**Calculated density, minimum direct gap and volume per atom of crystals of two elements**

Using VASP 6.6.1 at the SOGGA level, the density, minimum direct gap and volume per atom were computed for 9 crystals of two elements, and the table below reports them. No calculation is needed for the mean atomic mass, since it follows from the formula alone.

| crystal | density (g/cm³) | mean atomic mass (u) | minimum direct gap (eV) | volume per atom (Å³) |
|---|---|---|---|---|
| Cu2O (Pn-3m) | 6.328 | 47.7 | 0.537 | 12.517 |
| ZnTe (P6_422) | 6.476 | 96.5 | 0.538 | 24.740 |
| ZnSe (zinc blende) | 5.409 | 72.2 | 1.285 | 22.160 |
| ZnTe (zinc blende) | 5.808 | 96.5 | 1.319 | 27.588 |
| ZnTe (wurtzite) | 5.805 | 96.5 | 1.353 | 27.601 |
| Al4C3 (R-3m) | 2.984 | 20.6 | 1.830 | 11.444 |
| SiC (R3m) | 3.233 | 20.0 | 2.984 | 10.298 |
| BP (zinc blende) | 3.025 | 20.9 | 3.336 | 11.468 |
| BeO (P4_2/mnm) | 2.907 | 12.5 | 7.003 | 7.143 |

Comparing the columns shows that a lower density mostly accompanies a larger minimum direct gap, even if the pattern has exceptions. The tendency does not hold for ZnTe (P6_422) and Cu2O. Here the crystal with the larger minimum direct gap is ZnTe (P6_422) (0.538 eV against 0.537 eV), but the density of ZnTe (P6_422) (6.476 g/cm³) is higher than that of Cu2O (6.328 g/cm³). The largest minimum direct gap in this set belongs to BeO (7.003 eV), and the smallest minimum direct gap belongs to Cu2O (0.537 eV).